Crystals that contain arsenic: band gaps

Using the unnamed code at the HSE06 level, we calculated the band gaps of 17 crystals that contain arsenic. The values are listed below. Before these calculations, all structures were relaxed using PBEsol. The mean atomic mass is not a result of the calculations. It follows directly from the chemical formula.

| crystal | structure | band gap (eV) | mean atomic mass (u) |
|---|---|---|---|
| B4SbAsP2 | Cm | 1.20 | 37.73 |
| Nb3V3As2 | R32 | 0.00 | 72.67 |
| Sr6Li2SbAsO12 | R-3 | 4.87 | 42.19 |
| Nb3As | Pm-3n | 0.00 | 88.41 |
| Ga3SbAsP | Cm | 1.29 | 72.80 |
| Ni2AsBr | P-6m2 | 0.00 | 68.05 |
| Al2In3SbAs4 | Cm | 1.08 | 81.99 |
| Ga2AsP | P3m1 | 1.61 | 61.34 |
| ScAlIn4As6 | P3m1 | 1.18 | 81.73 |
| AlGa2As2P | P3m1 | 1.87 | 57.87 |
| Nb5VAs2 | P-4m2 | 0.00 | 83.16 |
| Al2In4AsP5 | Pmm2 | 1.96 | 61.92 |
| VAs | NiAs type | 0.00 | 62.93 |
| Sn3As4 | P6_3/m | 0.00 | 93.69 |
| InAs | wurtzite | 0.50 | 94.87 |
| AlGa4InAs2P4 | Cm | 2.00 | 57.87 |
| B4Sb3As | Amm2 | 1.24 | 60.43 |

The mean atomic mass and the band gap broadly move in opposite directions. A crystal with a higher mean atomic mass will usually have a smaller band gap, though not always. Compare Al2In4AsP5 with B4SbAsP2: Al2In4AsP5 has the higher mean atomic mass (61.92 u against 37.73 u) but the larger band gap (1.96 eV against 1.20 eV). A further exception is Al2In3SbAs4 compared with VAs: Al2In3SbAs4 has the higher mean atomic mass (81.99 u against 62.93 u), yet its band gap is larger (1.08 eV against 0.00 eV). The mean band gap is 0.00 eV among the 3 crystals that contain niobium and 1.34 eV among the remainder. A similar mean atomic mass does not imply a similar band gap. For Al2In4AsP5 and VAs the mean atomic masses are 61.92 u and 62.93 u, whereas the band gaps are 1.96 eV and 0.00 eV.